## Crystals that contain oxygen: shear modulus, longitudinal speed of sound and density

For 10 crystals that contain oxygen we calculated the shear modulus, longitudinal speed of sound and density with rigid-ion Morse in LAMMPS. The values are set out in the following table.

```json
[
  {"crystal": "Zr3GeO8", "structure": "Pmmm", "shear modulus (GPa)": 110.92, "longitudinal speed of sound (km/s)": 8.7, "density (g/cm³)": 5.5},
  {"crystal": "SrCaTi2O6", "structure": "Fm-3m", "shear modulus (GPa)": 100.53, "longitudinal speed of sound (km/s)": 8.2, "density (g/cm³)": 4.5},
  {"crystal": "BaSrZr2O6", "structure": "Fm-3m", "shear modulus (GPa)": 102.76, "longitudinal speed of sound (km/s)": 7.4, "density (g/cm³)": 5.7},
  {"crystal": "Mg3ZnSi2O8", "structure": "Pmc2_1", "shear modulus (GPa)": 54.80, "longitudinal speed of sound (km/s)": 7.3, "density (g/cm³)": 3.6},
  {"crystal": "BaSrZrSnO6", "structure": "Pmmm", "shear modulus (GPa)": 95.18, "longitudinal speed of sound (km/s)": 6.9, "density (g/cm³)": 6.2},
  {"crystal": "BaSrZrSnO6", "structure": "F-43m", "shear modulus (GPa)": 95.70, "longitudinal speed of sound (km/s)": 6.9, "density (g/cm³)": 6.2},
  {"crystal": "Mg4ZnNi3O8", "structure": "P-6m2", "shear modulus (GPa)": 44.06, "longitudinal speed of sound (km/s)": 6.9, "density (g/cm³)": 4.4},
  {"crystal": "BaSrTiSnO6", "structure": "F-43m", "shear modulus (GPa)": 90.58, "longitudinal speed of sound (km/s)": 6.7, "density (g/cm³)": 6.2},
  {"crystal": "BaSr3Sn4O12", "structure": "Im-3m", "shear modulus (GPa)": 91.07, "longitudinal speed of sound (km/s)": 6.5, "density (g/cm³)": 6.5},
  {"crystal": "GeO2", "structure": "R32", "shear modulus (GPa)": 16.03, "longitudinal speed of sound (km/s)": 5.0, "density (g/cm³)": 2.9}
]
```

Crystals whose shear modulus is higher mostly show a higher longitudinal speed of sound as well. This does not hold for every pair. BaSr3Sn4O12 has the higher shear modulus (91.07 GPa against 44.06 GPa for Mg4ZnNi3O8), yet its longitudinal speed of sound is lower: 6.5 km/s against 6.9 km/s.